### Films with (010) faces that contain germanium, calculated work function and density of states near the Fermi level

Values of work function and density of states near the Fermi level for 6 films with (010) faces that contain germanium follow. They were calculated with PBE in GPAW. Geometries come from a prior relaxation with PBEsol.

| crystal | crystal structure | film | work function (eV) | DOS within 0.2 eV of the Fermi level (states/eV per atom) |
|---|---|---|---|---|
| Ti2Pt2Si3Ge(010) | – | 11 Å, Ge at the surface | 3.90 | 0.714 |
| Co4SiGe3(010) | Cm | 5.5 Å | 4.54 | 0.921 |
| NiGe(010) | Pnma | 6.9 Å | 4.57 | 0.465 |
| PdPtGe2(010) | – | 7 Å, Pd at the surface | 4.59 | 0.409 |
| NiPtGe2(010) | P2_1/m | 5.4 Å | 4.62 | 0.539 |
| PtGe(010) | – | 7 Å, Pt at the surface | 4.75 | 0.424 |

In most cases a crystal with a larger work function has a lower density of states near the Fermi level. Co4SiGe3(010) is an exception: its work function is larger than that of Ti2Pt2Si3Ge(010) (4.54 eV against 3.90 eV), yet its density of states near the Fermi level is higher (0.921 states/eV per atom against 0.714 states/eV per atom).